### Band gaps for crystals that contain magnesium

This table holds calculated band gaps for 13 crystals that contain magnesium. The calculations used G0W0@HSE06 as implemented in VASP. Geometries come from an earlier relaxation with HSE06. The mean atomic mass requires no calculation beyond the formula.

| crystal | structure | mean atomic mass (u) | band gap (eV) |
|---|---|---|---|
| MgCN2 | R-3m | 16.1 | 6.68 |
| Mg3BN3 | P4/mmm | 18.0 | 2.03 |
| Mg3ZnC4N8 | R-3m | 18.6 | 5.22 |
| MgZnC2N4 | P2/m | 21.2 | 4.55 |
| MgZn3C4N8 | R-3m | 23.8 | 4.43 |
| MgSiP2 | I-42d | 28.6 | 2.35 |
| La2MgSiO6 | R-3 | 42.6 | 6.08 |
| La2MgTiO6 | R-3 | 44.6 | 5.77 |
| La2MgGeO6 | R-3 | 47.1 | 6.74 |
| Mg2SiPbP4 | I-4 | 51.0 | 1.87 |
| La2MgHfO6 | R-3 | 57.7 | 7.05 |
| Mg4Te3S | Cm | 64.0 | 3.36 |
| MgPbP2 | I-42d | 73.4 | 1.31 |

For La2MgHfO6 the band gap is 7.05 eV, the largest band gap listed. For MgPbP2 it is 1.31 eV, the smallest band gap listed. Sorting by the mean atomic mass gives no recognizable order in the band gap. Of the listed crystals, 3 contain phosphorus. Their mean band gap is 1.84 eV, against 5.19 eV for the remainder.